### Table of density of states near the Fermi level, density of states at the Fermi level and density for crystals that contain lead

Calculations with PBEsol, performed in VASP, yield the density of states near the Fermi level, density of states at the Fermi level and density of the 8 crystals that contain lead listed below. The mean atomic mass given in the table is not a result of the calculations but follows directly from the chemical formula.

| crystal | DOS within 0.2 eV of the Fermi level (states/eV per atom) | mean atomic mass (u) | DOS at the Fermi level (states/eV per atom) | density (g/cm³) |
|---|---|---|---|---|
| GePbC (P3m1) | 0.321 | 97.3 | 0.38 | 8.3 |
| TiTaPb2O6 (Fm-3m) | 0.295 | 73.9 | 0.28 | 9.7 |
| Pt3Pb (Cu3Au type) | 0.282 | 198.1 | 0.31 | 19.5 |
| NbPb2BiO6 (P4/mmm) | 0.207 | 81.2 | 0.21 | 9.0 |
| TaPb2BiO6 (P4/mmm) | 0.195 | 90.0 | 0.19 | 10.0 |
| GePb (zinc blende) | 0.170 | 139.9 | 0.17 | 7.3 |
| Pb2BiAsO6 (P4/mmm) | 0.167 | 79.4 | 0.18 | 9.2 |
| Ge2SnPb (P-4m2) | 0.113 | 117.8 | 0.11 | 6.5 |

The density of states near the Fermi level and the density of states at the Fermi level tend to rise together across the table. Of TiTaPb2O6 and Pt3Pb, it is TiTaPb2O6 that has the higher density of states near the Fermi level (0.295 states/eV per atom, against 0.282 states/eV per atom for Pt3Pb). Its density of states at the Fermi level, however, is lower: 0.28 states/eV per atom against 0.31 states/eV per atom. The density of states at the Fermi level ranges from 0.11 states/eV per atom for Ge2SnPb to 0.38 states/eV per atom for GePbC.